### Calculated density and mean nearest-neighbour distance for crystals that contain sulfur

What follows is a table of 9 crystals that contain sulfur, each given with its density and mean nearest-neighbour distance. None of these figures was measured: they come from calculations with vdW-DF-cx, carried out in SIESTA.

| crystal | density (g/cm³) | mean nearest-neighbour distance (Å) |
|---|---|---|
| NbS2F (Amm2) | 3.0 | 2.1643 |
| Ta2W2Se5S3 (P3m1) | 8.4 | 2.5153 |
| RuPbS4 (Cmmm) | 5.4 | 2.4071 |
| TaAgS2 (P6_3mc) | 8.3 | 2.4529 |
| TaNbS5 (Cmcm) | 3.1 | 2.3133 |
| Re2W2Se5S3 (P3m1) | 8.9 | 2.4805 |
| VW2MoS8 (Pmm2) | 6.1 | 2.3890 |
| PtSnS4 (P2/m) | 6.1 | 2.4417 |
| W3MoTe6S2 (Pm) | 8.6 | 2.6054 |

As a rule, though not without exceptions, the density rises with the mean nearest-neighbour distance. The tendency does not hold everywhere. For Ta2W2Se5S3, the mean nearest-neighbour distance is 2.5153 Å, above the 2.4805 Å of Re2W2Se5S3, but the density of Ta2W2Se5S3, 8.4 g/cm³, is lower than that of Re2W2Se5S3, 8.9 g/cm³.